The table below collects the minimum optical phonon frequency, maximum zone-centre phonon frequency without LO shift, mean nearest-neighbour distance and formation energy for 7 crystals of space group P3m1. Every value comes from a PET-OMat-S calculation carried out in UPET.

| crystal | min. optical phonon at Γ (cm⁻¹) | max. phonon at Γ, no LO shift (cm⁻¹) | mean nearest-neighbour distance (Å) | formation energy (eV/atom) |
|---|---|---|---|---|
| NbSi7C8 | -52.02 | 886.79 | 1.91 | -0.1486 |
| Al3Ga3Sb5P | 30.57 | 403.12 | 2.61 | -0.1534 |
| Li18Si3Pb5 | 19.37 | 406.88 | 2.68 | -0.2475 |
| Al4Ni3Cu2Ir | 72.97 | 380.25 | 2.42 | -0.3927 |
| TiTa4NbC6 | 71.62 | 665.22 | 2.22 | -0.6764 |
| CaMg2AsP | 129.81 | 298.32 | 2.71 | -0.9504 |
| ZrNbCN | 158.95 | 683.98 | 2.26 | -1.0528 |

Across the table, crystals with a higher formation energy tend to have a lower minimum optical phonon frequency, although the trend is not strict. One departure from this trend is Al3Ga3Sb5P: its formation energy of -0.1534 eV/atom is higher than that of Li18Si3Pb5 (-0.2475 eV/atom), yet its minimum optical phonon frequency, 30.57 cm⁻¹, is higher than the 19.37 cm⁻¹ of Li18Si3Pb5. The formation energy is highest for NbSi7C8, with -0.1486 eV/atom, and lowest for ZrNbCN, with -1.0528 eV/atom.

Some frequencies in the phonon tables are listed as negative numbers. These represent imaginary frequencies, which indicate that the structure is not stable in this form.